# Formation energy, product of resistivity and mean free path and basal-plane Drude plasma energy computed for crystals that contain titanium

What follows are calculated formation energy, product of resistivity and mean free path and basal-plane Drude plasma energy for 17 crystals that contain titanium. I did the calculations in VASP 6.6.1 at the PBE level.

| crystal | formation energy (eV/atom) | resistivity × mean free path (×10⁻¹⁶ Ω m²) | basal-plane Drude plasma energy (eV) |
|---|---|---|---|
| TiCu (P4/mmm) | -0.042 | 5.427 | 6.53 |
| Ti3CN2 (P-3m1) | -1.477 | 7.750 | 6.40 |
| Ti2CrN3 (P-3m1) | -1.298 | 8.378 | 5.64 |
| TiW4 (I4/m) | -0.075 | 9.281 | 5.63 |
| TiTaC2 (P4/mmm) | -0.831 | 9.377 | 6.22 |
| TiCo2Ag (P-6m2) | 0.169 | 9.733 | 4.69 |
| TiAl2Rh (P4/mmm) | -0.633 | 10.343 | 5.03 |
| TiNbAl2 (R-3m) | -0.146 | 10.570 | 4.21 |
| TiNbAl2 (P4/mmm) | -0.355 | 10.572 | 4.88 |
| TiAl2W (P4/mmm) | -0.146 | 10.855 | 4.67 |
| TiSiN (I-4m2) | -0.544 | 13.504 | 3.18 |
| Ti2TaN3 (P-6m2) | -1.324 | 13.931 | 3.48 |
| TiVMoC2 (R3m) | -0.522 | 13.978 | 4.05 |
| TiAlCoRh (P4mm) | -0.735 | 14.732 | 3.66 |
| TiMoN (I-4m2) | -0.816 | 17.871 | 2.99 |
| TiAlCoIr (P4mm) | -0.731 | 18.335 | 2.95 |
| TiAlAs2 (P-4m2) | -0.301 | 26.339 | 2.30 |

Where the basal-plane Drude plasma energy is higher, the product of resistivity and mean free path is mostly smaller. One case that goes against this is TiVMoC2 and TiSiN: TiVMoC2 has the higher basal-plane Drude plasma energy of the two (4.05 eV against 3.18 eV), yet its product of resistivity and mean free path of 13.978 ×10⁻¹⁶ Ω m² is larger than the 13.504 ×10⁻¹⁶ Ω m² of TiSiN. Split by whether they contain carbon, the crystals give mean basal-plane Drude plasma energies of 5.56 eV (those 3) and 4.27 eV (the rest).